The table lists the lattice parameter a and density of states near the Fermi level of 7 crystals of space group P-3m1, calculated with revTPSS in VASP.

```
crystal,a (Å),DOS within 0.2 eV of the Fermi level (states/eV per atom)
TaNbC2,3.118,0.465
HfTa2C3,3.185,0.263
Mg3TeO2,3.345,0.186
LiTiS2,3.411,0.497
LiTiSe2,3.584,0.575
LiTiTe2,3.917,0.425
YAl2Ge2,4.243,0.305
```

In the table, LiTiSe2 has the highest density of states near the Fermi level, at 0.575 states/eV per atom, and Mg3TeO2 has the lowest density of states near the Fermi level, at 0.186 states/eV per atom. In this table, the density of states near the Fermi level and the lattice parameter a show no clear relation. Mean density of states near the Fermi level: 0.499 states/eV per atom for the 3 crystals that contain titanium, 0.305 states/eV per atom for the rest.